# Crystals that contain sulfur: calculated longitudinal speed of sound and volume per atom

Using revPBE in SIESTA 5.4.2, we computed the longitudinal speed of sound and volume per atom of 7 crystals that contain sulfur. The table summarizes what came out.

| crystal | structure | longitudinal speed of sound (km/s) | volume per atom (Å³) |
|---|---|---|---|
| CaCdSeS | Pmm2 | 3.759 | 31.71 |
| HgS | rock salt | 3.480 | 21.45 |
| Pb2SeS | P3m1 | 2.735 | 30.38 |
| Co2NiS4 | C2/m | 5.551 | 14.67 |
| MgCdSeS | Pmm2 | 4.243 | 27.45 |
| CdHgSeS | Pmm2 | 3.240 | 29.39 |
| NbSF2 | P4/mmm | 6.880 | 20.10 |

Of the crystals listed, NbSF2 has the highest longitudinal speed of sound (6.880 km/s) and Pb2SeS has the lowest longitudinal speed of sound (2.735 km/s). The table shows an inverse tendency between volume per atom and longitudinal speed of sound. A larger volume per atom mostly comes with a lower longitudinal speed of sound. A counterexample: CaCdSeS (volume per atom 31.71 Å³, longitudinal speed of sound 3.759 km/s) and CdHgSeS (volume per atom 29.39 Å³, longitudinal speed of sound 3.240 km/s). The volume per atom of CaCdSeS is larger, yet its longitudinal speed of sound is higher.